Calculated band gap, formation energy and density of crystals that contain oxygen

Using SIESTA at the PBEsol level, we obtained the band gap, formation energy and density of 7 crystals that contain oxygen, as listed below. Only the mean atomic mass is derived from the formula, not from the calculations.

| crystal | structure | band gap (eV) | mean atomic mass (u) | formation energy (eV/atom) | density (g/cm³) |
|---|---|---|---|---|---|
| In3Ag5O4 | Pm | 0.0 | 79 | −0.377 | 7.49 |
| MgOsO3 | R-3 | 0.0 | 53 | −1.713 | 8.39 |
| HfWO4 | P-42_1m | 0.0 | 71 | −2.707 | 10.01 |
| ScInO3 | P2/m | 1.3 | 42 | −2.651 | 5.87 |
| Sr2ZrTiO6 | P4/m | 2.3 | 41 | −3.446 | 5.30 |
| BiO2 | I4_1/amd | 0.0 | 80 | −0.905 | 7.30 |
| GeSiO3 | cubic perovskite | 2.4 | 30 | −1.899 | 5.36 |

The density ranges from 5.30 g/cm³ for Sr2ZrTiO6 to 10.01 g/cm³ for HfWO4. A larger band gap mostly goes together with a lower density. One departure from this trend involves GeSiO3 and Sr2ZrTiO6: although the band gap of GeSiO3 is larger (2.4 eV versus 2.3 eV), its density, 5.36 g/cm³, is higher than that of Sr2ZrTiO6, 5.30 g/cm³.